Here we compare 8 crystals that contain chromium. For each, the table gives the maximum atomic spin moment and degree of spin polarisation near the Fermi level. These were calculated with TPSS, using VASP. Before these calculations, all structures had been relaxed with PBE.

| crystal | structure | max. spin moment of an atom (μB) | degree of spin polarisation (%) |
|---|---|---|---|
| CrHg2O4 | I4/mmm | 1.17 | 29.1 |
| Cr3Fe3Pb2 | P-6m2 | 2.39 | 21.6 |
| Ti4Cr2CN | P-3m1 | 2.39 | 7.5 |
| Hf4Cr2CN | P-3m1 | 2.60 | 3.9 |
| Mn3CrO6 | R3 | 4.01 | 99.8 |
| Hf2CrN3 | I4/mmm | 2.60 | 9.4 |
| CrCd2O4 | I4/mmm | 1.86 | 94.7 |
| Cr2AsP | Pmn2_1 | 0.98 | 36.1 |

The degree of spin polarisation near the Fermi level and the maximum atomic spin moment show no clear relation in this table.